Below you will find 10 point defects in crystals that contain oxygen, each with its maximum gap near the Fermi level and maximum atomic spin moment. These numbers were calculated, not measured: the method is vdW-DF2, and the program is SIESTA. The crystal structures themselves come from an earlier relaxation with PBEsol, a separate method.

| crystal | crystal structure | defect | max. gap near the Fermi level (eV) | max. spin moment of an atom (μB) |
|---|---|---|---|---|
| ZnSiO3 | C2/m | Zn vacancy, cell of 29 atoms | 3.41 | 0.31 |
| BaO2 | I4/mmm | Lu-doped, cell of 24 atoms | 1.91 | 0.52 |
| Mg2TiO4 | spinel | 3.12% Cl | 3.43 | 0.57 |
| ZrO2 | P4_2/nmc | 25% Ta | 3.72 | 0.60 |
| Ba3SrNb2O9 | P-3m1 | N-doped, cell of 30 atoms | 1.41 | 0.67 |
| GaAgO2 | R-3m | O interstitial, cell of 29 atoms | 0.25 | 0.67 |
| LaTa3O9 | C2/m | N-doped, cell of 26 atoms | 1.56 | 0.72 |
| ZrHf2TiO8 | Pm | Hf vacancy (site 1 of 2), cell of 23 atoms | 1.41 | 0.86 |
| NiO | R-3m | O vacancy, cell of 27 atoms | 0.59 | 1.34 |
| Sc2SnPbO6 | R3 | Mn-doped, cell of 30 atoms | 0.92 | 3.51 |

There is a tendency here: a larger maximum gap near the Fermi level usually goes along with a smaller maximum atomic spin moment. Here is one case that does not fit: the maximum gap near the Fermi level is 1.41 eV for the Hf vacancy in ZrHf2TiO8 and 0.25 eV for the O interstitial in GaAgO2, while the maximum atomic spin moment is 0.86 μB for the Hf vacancy in ZrHf2TiO8 and 0.67 μB for the O interstitial in GaAgO2, so the Hf vacancy in ZrHf2TiO8 has the larger maximum atomic spin moment of the two. The largest maximum atomic spin moment belongs to Mn-doped Sc2SnPbO6 (3.51 μB), and the smallest to the Zn vacancy in ZnSiO3 (0.31 μB).